The band gap, mean nearest-neighbour distance and layer spacing in the following table are calculated values. They were obtained with PBE+D3(BJ) in VASP for 14 sheets that contain indium.

```
crystal	form	band gap (eV)	mean nearest-neighbour distance (Å)	layer spacing (Å)
ZnIn2S4	turned 180°, S over Zn	0.00	2.438	12.34
Al2GaInSe6	2 layers	0.47	2.440	8.68
GaInS2	parallel, S over a deeper S	1.35	2.446	7.87
NbInP2Br2	2 layers	0.27	2.532	6.05
GaInSe2	turned 180°, Se over a hollow	0.98	2.573	8.11
InAuSe2	2 layers	0.00	2.581	6.83
In2S3	turned 180°, S over S	0.96	2.583	9.64
In2SeS	turned 180°, Se over In	1.20	2.598	8.25
Al2In2Te3Se3	2 layers	0.00	2.604	9.82
GaInTeSe	4 layers	0.30	2.643	8.19
InP	4 layers	0.00	2.681	4.24
YInCl2	turned 180°, Cl over In	0.00	2.748	9.03
InSbTe2S	2 layers	0.44	2.849	9.42
InSb	3 layers	0.00	2.991	4.86
```

With 12.34 Å, the layer spacing of ZnIn2S4 is the largest in this table. The layer spacing of InP, 4.24 Å, is the smallest. The mean nearest-neighbour distance does not follow the layer spacing in any clear way here. The 5 crystals that contain sulfur have a mean layer spacing of 9.50 Å, the others one of 7.31 Å.